Computed data for crystals of space group R-3m: mean nearest-neighbour distance and density of states near the Fermi level

For 19 crystals of space group R-3m, the table gives the mean nearest-neighbour distance and density of states near the Fermi level as calculated with r2SCAN in VASP. Unlike the other columns, the mean atomic mass follows directly from the formula.

| crystal | mean atomic mass (u) | mean nearest-neighbour distance (Å) | DOS within 0.2 eV of the Fermi level (states/eV per atom) |
|---|---|---|---|
| Y2B | 62.9 | 2.5946 | 1.5 |
| ZrNbO4 | 41.4 | 2.1609 | 1.1 |
| HfNbO4 | 55.9 | 2.1632 | 1.0 |
| TiVGe2 | 61.0 | 2.5231 | 0.8 |
| V2N | 38.6 | 1.9923 | 0.7 |
| NbWSi2 | 83.2 | 2.5159 | 0.7 |
| VGaO2 | 38.2 | 2.0088 | 0.7 |
| Cu4Ru | 71.1 | 2.5349 | 0.6 |
| Nb2SiC | 56.5 | 2.3273 | 0.6 |
| In2Ni3Cu3 | 74.5 | 2.5688 | 0.5 |
| Al2Ni3Cu3 | 52.6 | 2.4511 | 0.5 |
| TaNb4N5 | 62.3 | 2.1952 | 0.5 |
| HfMoC2 | 74.6 | 2.2273 | 0.3 |
| Zr2CN | 52.1 | 2.3218 | 0.2 |
| ScInTe2 | 103.7 | 3.0615 | 0.2 |
| In2PTe | 97.1 | 2.8542 | 0.2 |
| NiIrSi4 | 60.5 | 2.3625 | 0.2 |
| Ge2Sn3 | 100.3 | 2.6461 | 0.1 |
| ScAlSiO | 29.0 | 2.1121 | 0.1 |

The crystals with a higher mean atomic mass mostly also have a larger mean nearest-neighbour distance. Against this tendency, TaNb4N5 has a higher mean atomic mass than Al2Ni3Cu3 (62.3 u and 52.6 u) and still a smaller mean nearest-neighbour distance (2.1952 Å and 2.4511 Å). The mean nearest-neighbour distance ranges from 1.9923 Å for V2N to 3.0615 Å for ScInTe2.